## Computed values of Debye temperature, elastic constant C11 and lattice parameter a for crystals of the CsCl type

Listed below are 17 crystals of the CsCl type with their Debye temperature, elastic constant C11 and lattice parameter a, as computed with PET-OMAD-S in UPET.

| crystal | elastic Debye temperature (K) | C11 (GPa) | a (Å) |
|---|---|---|---|
| RuSi | 520 | 455.2 | 2.9087 |
| WMo | 359 | 440.8 | 3.1415 |
| ReW | 288 | 397.7 | 3.1184 |
| ZrOs | 338 | 348.7 | 3.2479 |
| AlRu | 492 | 299.7 | 2.9741 |
| LuRu | 259 | 218.5 | 3.2870 |
| ScIr | 303 | 218.1 | 3.1884 |
| AlPd | 361 | 190.7 | 3.0421 |
| ScPt | 244 | 168.4 | 3.2585 |
| YRh | 244 | 142.4 | 3.3798 |
| YAu | 213 | 129.0 | 3.5474 |
| MgAu | 223 | 104.0 | 3.2542 |
| YAg | 231 | 92.9 | 3.5809 |
| YZn | 270 | 83.1 | 3.5211 |
| YIn | 210 | 68.6 | 3.7051 |
| MgHg | 157 | 63.4 | 3.4351 |
| LiAg | 205 | 51.9 | 3.1071 |

- The highest and lowest values of the Debye temperature are those of RuSi (520 K) and MgHg (157 K).
- The table shows a tendency for the elastic constant C11 to rise with the Debye temperature.
- Contrary to this tendency, the elastic constant C11 of AlPd (190.7 GPa) is lower than that of ReW (397.7 GPa), even though the Debye temperature of AlPd (361 K) is higher than that of ReW (288 K).
- Another exception concerns YZn and YAu. The Debye temperature of YZn, 270 K, is higher than that of YAu, 213 K, yet the elastic constant C11 of YZn, 83.1 GPa, is lower than that of YAu, 129.0 GPa.
- Averaged over the 3 crystals that contain ruthenium, the Debye temperature is 424 K. Over the other crystals it is 260 K.